# Band gaps for crystals of space group P3m1 that contain iodine

For 8 crystals of space group P3m1 that contain iodine, I calculated the band gaps with G0W0@PBE, using ABINIT. The values are collected below. Structural relaxation was carried out separately, with PBE+D3(BJ), prior to these calculations. The mean atomic mass is not a result of the calculations. It follows directly from the formula.

| crystal | mean atomic mass (u) | band gap (eV) |
|---|---|---|
| Be2AsI | 54.96 | 2.207 |
| Be2SbI | 66.67 | 1.165 |
| Mg2IBr3 | 69.20 | 4.775 |
| MgCdPI | 73.65 | 1.129 |
| MgIBr | 77.04 | 4.863 |
| Sn2I3Br | 116.34 | 2.494 |
| HfAsI | 126.77 | 1.722 |
| Pb2I3Br | 145.83 | 3.149 |

MgCdPI shows the smallest band gap (1.129 eV), and MgIBr the largest (4.863 eV). I see no clear relation between the band gap and the mean atomic mass in this table.